The table lists the transverse speed of sound, Poisson's ratio and Young's modulus of 10 crystals of space group R3 that contain tin, calculated with PET-OMAD-S in UPET 0.3.1.

```
crystal        transverse speed of sound (km/s)  Poisson's ratio  Young's modulus (GPa)
Sn3TeSe3S2                                 1.68            0.240                   39.1
CuAgAu4Sn6                                 1.47            0.372                   63.2
Ca3Ga3GeSn2H3                              2.38            0.264                   68.3
CuAuSn2                                    1.59            0.363                   69.8
Si13Sn                                     4.07            0.267                  115.6
Ge3Sn3N8                                   2.89            0.321                  137.1
Si3Sn3N8                                   3.61            0.322                  185.4
Mg2TiSnO6                                  4.02            0.285                  199.1
Li2MoSnO6                                  3.98            0.228                  201.7
Ru4Si3Sn                                   3.09            0.305                  225.8
```

- Ru4Si3Sn has the highest Young's modulus in the table, 225.8 GPa, and Sn3TeSe3S2 has the lowest, 39.1 GPa.
- Crystals with a higher Young's modulus mostly have a higher transverse speed of sound as well.
- Compared with Si13Sn, Ru4Si3Sn has a higher Young's modulus (225.8 GPa against 115.6 GPa) but a lower transverse speed of sound (3.09 km/s against 4.07 km/s), which runs against the trend.
- For the 3 crystals that contain silicon, the mean Young's modulus comes to 175.6 GPa. The remaining crystals have a mean of 111.2 GPa.